Below are calculated longitudinal speed of sound, volume per atom, Grüneisen parameter and Debye temperature for 9 crystals of space group Pa-3. Method: PET-OMAD-S, program: UPET 0.3.1.

```
crystal  longitudinal speed of sound (km/s)  volume per atom (Å³)  Grüneisen parameter at 300 K  elastic Debye temperature (K)
CuSe2                                   4.0                  18.4                         1.318                         236.23
FeSe2                                   6.0                  15.3                         1.780                         494.29
CoSe2                                   5.4                  15.6                         1.717                         407.85
OsSe2                                   5.1                  17.4                         1.704                         380.08
SiO2                                   11.8                   7.4                         1.534                        1187.02
NiAs2                                   5.1                  15.6                         1.308                         358.14
NiSe2                                   4.8                  16.5                         1.950                         333.27
PtP2                                    5.7                  15.4                         1.246                         434.86
RhSe2                                   4.9                  17.9                         1.736                         315.14
```

Crystals with a higher Debye temperature mostly have a higher longitudinal speed of sound as well, though not in every case. NiSe2 and RhSe2 go against this. NiSe2 has the higher Debye temperature of the two (333.27 K against 315.14 K), yet its longitudinal speed of sound is lower: 4.8 km/s against 4.9 km/s.